### Values of volume per atom and Fermi velocity in crystals that contain chlorine

This entry gives the calculated volume per atom and Fermi velocity for 11 crystals that contain chlorine, obtained with PBEsol in GPAW. The formula gives the mean atomic mass directly. It is not an outcome of the calculations.

\begin{tabular}{lrrr}
\hline
crystal & volume per atom (Å³) & mean atomic mass (u) & mean Fermi velocity (×10⁵ m/s) \\
\hline
YZrHCl (R3m) & 19.042 & 54.15 & 1.518 \\
Sn2NCl (P-4m2) & 20.898 & 71.72 & 4.216 \\
Au2PCl (R3m) & 21.824 & 115.09 & 5.591 \\
LaLuPCl (R3m) & 22.968 & 95.08 & 4.918 \\
Au2AsCl (R3m) & 23.039 & 126.08 & 5.257 \\
BaHfPCl (R3m) & 24.024 & 95.56 & 3.203 \\
ZnCdAsCl (P-6m2) & 24.090 & 72.04 & 4.094 \\
Au2SbCl (R3m) & 25.488 & 137.79 & 6.756 \\
RbCl3 (I4/mmm) & 25.803 & 47.95 & 2.360 \\
Au2BiCl (R3m) & 26.223 & 159.59 & 5.646 \\
Cd2SbCl (R3m) & 31.980 & 95.51 & 3.795 \\
\hline
\end{tabular}

Of all entries, Au2SbCl has the highest Fermi velocity (6.756 ×10⁵ m/s) and YZrHCl the lowest Fermi velocity (1.518 ×10⁵ m/s). The Fermi velocity and the mean atomic mass mostly rise together: a higher Fermi velocity usually comes with a higher mean atomic mass. Against the trend, the mean atomic mass of Sn2NCl is lower than that of BaHfPCl, 71.72 u against 95.56 u, although its Fermi velocity is higher, 4.216 ×10⁵ m/s against 3.203 ×10⁵ m/s. The Fermi velocity neither rises nor falls all the way along Au2PCl 5.591 ×10⁵ m/s, Au2AsCl 5.257 ×10⁵ m/s, Au2SbCl 6.756 ×10⁵ m/s, Au2BiCl 5.646 ×10⁵ m/s, where a single element descends its group.